## Calculated band gap and effective electron mass for crystals of three elements

The table lists the band gap and effective electron mass of 10 crystals of three elements, calculated with r2SCAN in GPAW 26.7.0. Before these calculations, all structures had been relaxed with rev-vdW-DF2. The mean atomic mass comes from the chemical formula, not from the calculations.

```
crystal            band gap (eV)  mean atomic mass (u)  electron mass (mₑ)
LiBiO2 (P4mm)                1.8                 61.98                0.50
LiSbO2 (P4mm)                1.6                 40.17                0.59
Sn2SeS (Pmc2_1)              0.8                 87.11                0.21
Ge2SeS (P2_1/m)              1.1                 64.07                0.26
MoTeSe (Pm)                  0.8                100.84                0.67
Sc2Ge2Se5 (P-3m1)            1.0                 70.00                0.29
MgGeO2 (P4mm)                1.8                 32.23                0.59
CrMoSe4 (P-6m2)              0.4                 77.31                1.41
WMoTe4 (P-6m2)               0.8                131.70                0.48
Ge4SeS3 (Pm)                 1.1                 58.21                0.26
```

No clear link between the effective electron mass and the band gap appears in these data.